For 9 crystals that contain carbon I computed formation energy, volume per atom and density at the r2SCAN level in VASP 6.6.1. The table gives the values. The column with the mean atomic mass comes from the formulas, not from the calculations.

| crystal | structure | formation energy (eV/atom) | volume per atom (Å³) | density (g/cm³) | mean atomic mass (u) |
|---|---|---|---|---|---|
| W2Si3C5 | I-4m2 | 0.12 | 11.42 | 7.44 | 51 |
| Hf3CN2 | Cmcm | -1.78 | 11.80 | 13.50 | 96 |
| LuAl3C3 | P6_3/mmc | -0.53 | 12.11 | 5.72 | 42 |
| TiMoSiC | R3m | -0.44 | 13.05 | 5.85 | 46 |
| Zr6GeSnC6 | R3m | -0.21 | 17.64 | 5.45 | 58 |
| Na2PtC2 | P-3m1 | -0.19 | 18.02 | 4.88 | 53 |
| Si8PbC | R3m | 0.37 | 19.71 | 3.74 | 44 |
| Y2H2C | I-4m2 | -0.34 | 21.67 | 2.94 | 38 |
| Cs4PdPtC4 | P-3m1 | -0.16 | 29.46 | 4.97 | 88 |

Of all the crystals, Hf3CN2 has the highest density, at 13.50 g/cm³, and Y2H2C has the lowest, at 2.94 g/cm³. In most cases a larger volume per atom goes along with a lower density. This does not hold for Cs4PdPtC4 and Si8PbC. Although Cs4PdPtC4 has the larger volume per atom (29.46 Å³ against 19.71 Å³), its density of 4.97 g/cm³ is higher than that of Si8PbC, 3.74 g/cm³. Why is Cs4PdPtC4 denser than Si8PbC when its volume per atom is larger? Its atoms are heavier on average, at 88 u compared with 44 u, and density is mean atomic mass over volume per atom.